The following table gives density and volume per atom for 11 crystals that contain selenium. These are calculated values, obtained with the chgnet package at the CHGNet 0.3.0 level. The mean atomic mass is not a calculated result: it follows directly from the chemical formula.

| crystal | structure | mean atomic mass (u) | density (g/cm³) | volume per atom (Å³) |
|---|---|---|---|---|
| RuSe2 | Pnnm | 86.34 | 7.54 | 19.009 |
| PdSe | P4_2/m | 92.70 | 7.46 | 20.641 |
| Pb7SeS6 | C2/m | 122.98 | 7.39 | 27.617 |
| Sn2SeS | R-3m | 87.11 | 5.48 | 26.393 |
| Ba2TeSe | P4/nmm | 120.31 | 4.84 | 41.240 |
| Zn3SeS2 | Imm2 | 56.54 | 4.42 | 21.243 |
| LiInSe2 | Pna2_1 | 69.93 | 4.26 | 27.241 |
| MgZnSe2 | P6_3mc | 61.91 | 4.04 | 25.455 |
| CaTiSeO2 | Amm2 | 39.78 | 3.92 | 16.872 |
| Nb2Se5 | I4/mmm | 82.95 | 3.33 | 41.426 |
| Na2Se | antifluorite | 41.65 | 2.57 | 26.878 |

A higher mean atomic mass tends to go with a higher density, although not in every case. Ba2TeSe and RuSe2 are an exception: the mean atomic mass of Ba2TeSe is higher (120.31 u against 86.34 u), but its density of 4.84 g/cm³ is lower than that of RuSe2 (7.54 g/cm³).

Volume per atom accounts for the difference. At 41.240 Å³, the atoms of Ba2TeSe take up more room than those of RuSe2 at 19.009 Å³, so Ba2TeSe is less dense even with its heavier atoms. RuSe2 shows the highest density in the table, at 7.54 g/cm³, whilst Na2Se shows the lowest, at 2.57 g/cm³.